Results for crystals that contain platinum: density of states near the Fermi level and maximum atomic spin moment

For 14 crystals that contain platinum, the density of states near the Fermi level and maximum atomic spin moment were calculated with PBEsol+SOC, using VASP 6.6.1, and the results are collected in the table. The structures used here had been relaxed beforehand with a different method, PBEsol.

\begin{tabular}{lrrr}
\hline
crystal & structure & DOS within 0.2 eV of the Fermi level (states/eV per atom) & max. spin moment of an atom (μB) \\
\hline
Ni3Pt & Cu3Au type & 1.7 & 0.63 \\
Ni2Pt & CdI2 type & 1.6 & 0.70 \\
CoPdPtRu & Pmmm & 1.5 & 1.56 \\
CoPt3 & Cu3Au type & 1.4 & 1.84 \\
CoCuPdPt & Pmmm & 1.3 & 1.93 \\
CoPt & P4/mmm & 1.2 & 1.79 \\
Co7Pt & Fm-3m & 1.2 & 1.76 \\
Co2NiPt & P4/mmm & 1.1 & 1.74 \\
FeCo2Pt & P4/mmm & 1.1 & 2.71 \\
Co3Pt2 & P-3m1 & 1.0 & 1.81 \\
FeCoPdPt & Pmmm & 0.7 & 2.97 \\
FeCoNiPt & Pmmm & 0.7 & 2.83 \\
FePt & P4/mmm & 0.7 & 2.83 \\
Mn2PdPt & Pmmm & 0.5 & 3.81 \\
\hline
\end{tabular}

In the maximum atomic spin moment column, the top value is found for Mn2PdPt and the bottom value for Ni3Pt, 3.81 μB and 0.63 μB respectively. The maximum atomic spin moment and the density of states near the Fermi level move mostly in opposite directions: a larger maximum atomic spin moment usually goes with a lower density of states near the Fermi level. The tendency does not hold for CoPt3 compared with Co2NiPt. With 1.84 μB its maximum atomic spin moment is larger than the 1.74 μB of Co2NiPt, while its density of states near the Fermi level of 1.4 states/eV per atom is higher than 1.1 states/eV per atom. For the 4 crystals that contain iron, the maximum atomic spin moment averages 2.83 μB. The others average 1.76 μB. Calculations of this kind do not show whether all of these crystals can be made, and some of them exist only on paper.